The following table gives calculated density of states near the Fermi level, mean nearest-neighbour distance and work function for 13 films with (111) faces that contain palladium. The calculations used PBEsol and were carried out with VASP.

```
crystal      crystal structure                     film  DOS within 0.2 eV of the Fermi level (states/eV per atom)  mean nearest-neighbour distance (Å)  work function (eV)
Pd(111)                    fcc                    6.7 Å                                                       2.42                               2.7397               5.402
Pd2Pt(111)                   –  13 Å, Pt at the surface                                                       2.16                               2.7304               5.873
AuPd3(111)          Cu3Au type                    4.5 Å                                                       1.65                               2.7505               5.439
CoPd(111)                    –   9 Å, Co at the surface                                                       1.40                               2.5301               4.835
Pd2Rh3(111)                  –  11 Å, Pd at the surface                                                       1.34                               2.6514               5.155
Fe3Pd(111)          Cu3Au type                    6.4 Å                                                       1.30                               2.5461               4.879
Co2Pd3(111)                  –  11 Å, Co at the surface                                                       1.25                               2.5671               4.846
Au2Pd3(111)                  –  11 Å, Au at the surface                                                       1.23                               2.7450               5.346
FePd3(111)          Cu3Au type                    4.4 Å                                                       1.03                               2.5523               5.143
Pd2Ir3(111)                  –  11 Å, Pd at the surface                                                       1.01                               2.6849               5.154
ScPd3(111)          Cu3Au type                    4.6 Å                                                       0.61                               2.6650               4.567
Au3Pd2(111)                  –  12 Å, Pd at the surface                                                       0.57                               2.7890               5.351
AgPd(111)                    –   9 Å, Pd at the surface                                                       0.54                               2.7583               5.258
```

Crystals with a larger mean nearest-neighbour distance tend to have a larger work function as well, although the relation is not strict. One case that departs from this is AgPd(111), whose mean nearest-neighbour distance of 2.7583 Å exceeds the 2.7304 Å of Pd2Pt(111), while its work function of 5.258 eV is smaller than the 5.873 eV of Pd2Pt(111). A further exception concerns ScPd3(111) and Fe3Pd(111). ScPd3(111) has the larger mean nearest-neighbour distance (2.6650 Å against 2.5461 Å), yet its work function is smaller (4.567 eV against 4.879 eV). Of the crystals listed, Au3Pd2(111) has the largest mean nearest-neighbour distance (2.7890 Å) and CoPd(111) the smallest (2.5301 Å).